This section reports calculated values of the density of states near the Fermi level, distance to the site's neighbours and change in volume per atom for 7 calcium-doped crystals. All calculations were carried out in the unnamed plane-wave code at the PBEsol level.

| crystal | crystal structure | defect | DOS within 0.4 eV of the Fermi level (states/eV per atom) | mean distance to neighbours (Å) | change in volume (%) |
|---|---|---|---|---|---|
| Mg2Sc6O | Fm-3m | Ca-doped, cell of 36 atoms | 1.19 | 3.26 | 1.867 |
| Ba2Nb5O9 | P4/mmm | Ca-doped, cell of 32 atoms | 0.20 | 2.88 | -0.942 |
| Pd | fcc | Ca-doped, cell of 27 atoms | 1.56 | 2.78 | 1.677 |
| Mg3Sc2Ru | P4/mmm | Ca-doped, cell of 54 atoms | 0.47 | 3.24 | 1.282 |
| SrYCoO4 | I4mm | Ca-doped, cell of 35 atoms | 0.27 | 2.55 | -0.942 |
| Sr6TaO8 | Fm-3m | Ca-doped, cell of 30 atoms | 0.30 | 2.46 | -1.496 |
| Y3Ge5 | P-62c | Ca-doped, cell of 32 atoms | 0.34 | 3.12 | 0.541 |

The distance to the site's neighbours ranges from 2.46 Å for Ca-doped Sr6TaO8 to 3.26 Å for Ca-doped Mg2Sc6O. The data suggest that distance to the site's neighbours and change in volume per atom are linked, in the sense that a larger change in volume per atom is mostly found together with a larger distance to the site's neighbours. The trend does not hold for all pairs. The distance to the site's neighbours of Ca-doped Y3Ge5 is larger than that of Ca-doped Pd (3.12 Å against 2.78 Å), but its change in volume per atom is smaller (0.541 % against 1.677 %).